**Crystals of two elements: calculated Drude plasma energy, product of resistivity and mean free path and linear thermal expansion coefficient at 300 K**

The table below lists the Drude plasma energy, product of resistivity and mean free path and linear thermal expansion coefficient at 300 K of 16 crystals of two elements, which I calculated with PBEsol in Quantum ESPRESSO.

| crystal | Drude plasma energy (eV) | resistivity × mean free path (×10⁻¹⁶ Ω m²) | linear thermal expansion at 300 K (×10⁻⁶/K) |
|---|---|---|---|
| WSi2 (I4/mmm) | 2.788 | 47.07 | 6.37 |
| HfOs (CsCl type) | 4.517 | 22.40 | 5.50 |
| YRh (CsCl type) | 4.278 | 14.80 | 9.48 |
| CuAu3 (Cu3Au type) | 7.045 | 10.63 | 14.46 |
| LaHg (CsCl type) | 4.904 | 10.04 | 12.68 |
| ScB2 (P6/mmm) | 5.646 | 9.77 | 5.65 |
| Cu3Au (Cu3Au type) | 7.226 | 9.49 | 13.53 |
| Au3Pd (Cu3Au type) | 7.272 | 9.43 | 12.68 |
| CuPd (CsCl type) | 5.992 | 8.55 | 11.99 |
| NiTe (NiAs type) | 5.960 | 8.18 | 13.83 |
| ZnAu (CsCl type) | 9.502 | 8.15 | 20.82 |
| AlAg (P4/mmm) | 8.366 | 8.05 | 20.62 |
| AlCu (R-3m) | 8.263 | 7.62 | 16.76 |
| HfRh3 (Cu3Au type) | 6.093 | 7.05 | 7.98 |
| IrMo (Pmma) | 6.989 | 6.65 | 5.82 |
| NiCu (P4/mmm) | 5.883 | 6.52 | 11.73 |

I see a tendency for the linear thermal expansion coefficient at 300 K to follow the Drude plasma energy: where the Drude plasma energy is higher, the linear thermal expansion coefficient at 300 K is mostly larger too. Not every crystal fits. Compared with LaHg, IrMo has a higher Drude plasma energy (6.989 eV versus 4.904 eV) but a smaller linear thermal expansion coefficient at 300 K (5.82 ×10⁻⁶/K versus 12.68 ×10⁻⁶/K). Taking only the 4 crystals that contain gold, I get a mean linear thermal expansion coefficient at 300 K of 15.37 ×10⁻⁶/K, compared with 10.70 ×10⁻⁶/K for all other entries. A close match in Drude plasma energy does not mean a close match in linear thermal expansion coefficient at 300 K. CuAu3 (7.045 eV) and IrMo (6.989 eV) show this, with linear thermal expansion coefficients at 300 K of 14.46 ×10⁻⁶/K and 5.82 ×10⁻⁶/K. ZnAu has the largest linear thermal expansion coefficient at 300 K in the table, at 20.82 ×10⁻⁶/K, and HfOs the smallest linear thermal expansion coefficient at 300 K, at 5.50 ×10⁻⁶/K.